Calculated mean nearest-neighbour distances of crystals of space group P1

Calculations with PBE in CP2K gave the mean nearest-neighbour distances listed here for 11 crystals of space group P1. The mean atomic mass was derived from the formula rather than computed.

| crystal | mean nearest-neighbour distance (Å) | mean atomic mass (u) |
|---|---|---|
| SiGeSO3 | 1.748 | 30.1 |
| RuOs3GeSn3 | 2.586 | 137.6 |
| CsSrBr3 | 3.240 | 92.0 |
| HfSn3TeSe2S5 | 2.618 | 81.7 |
| ZrHfSe2S2 | 2.435 | 82.0 |
| Y2TaNbO8 | 2.030 | 48.3 |
| SiGe2SnO8 | 1.732 | 35.0 |
| Zr2HfTiO8 | 1.998 | 44.7 |
| AlGa5Sb2As4 | 2.528 | 76.6 |
| ZrHf3SiCN2 | 2.190 | 86.9 |
| Si2GeSnO8 | 1.695 | 31.3 |

Crystals with a higher mean atomic mass mostly had a larger mean nearest-neighbour distance as well. ZrHf3SiCN2 and HfSn3TeSe2S5 went against this. ZrHf3SiCN2 had the higher mean atomic mass, 86.9 u against 81.7 u, but its mean nearest-neighbour distance, 2.190 Å, was smaller than the 2.618 Å of HfSn3TeSe2S5.